### Crystals of space group P3m1, with calculated volume per atom, density and formation energy

The table listed the volume per atom, density and formation energy of 10 crystals of space group P3m1, calculated with r2SCAN in the unnamed plane-wave code.

```
crystal    volume per atom (Å³)  density (g/cm³)  formation energy (eV/atom)
HfTiSbP                    19.3             8.16                     -1.0583
YAl2Ga3N6                  12.0             5.01                     -1.0202
NaLiSe2                    22.6             3.46                     -0.9773
TiTaNbC3                   10.9             9.12                     -0.8583
Al3NiPt                    14.8             7.52                     -0.8517
HfNbW2N4                   10.6            13.59                     -0.7414
Al6As5P                    22.5             3.49                     -0.6408
ZnHgS2                     22.6             6.06                     -0.5735
HfAlCN                     11.2             8.60                     -0.4909
NiIrRu2                    13.1            14.40                      0.0404
```

Crystals with a higher density tended to have a smaller volume per atom. Not every crystal followed this tendency. HfTiSbP, with a density of 8.16 g/cm³, had a higher density than YAl2Ga3N6 (5.01 g/cm³), yet its volume per atom of 19.3 Å³ was larger than the 12.0 Å³ of YAl2Ga3N6. The mean atomic mass was 94.8 u for HfTiSbP and 36.3 u for YAl2Ga3N6. This difference accounted for HfTiSbP being the denser crystal despite its larger volume per atom. Another exception was found for NiIrRu2 and TiTaNbC3. Although NiIrRu2 had the higher density, at 14.40 g/cm³ compared with 9.12 g/cm³ for TiTaNbC3, its volume per atom (13.1 Å³) was larger than that of TiTaNbC3 (10.9 Å³). Although NiIrRu2 had the larger volume per atom, it was denser than TiTaNbC3, because its mean atomic mass was higher: 113.3 u against 59.6 u.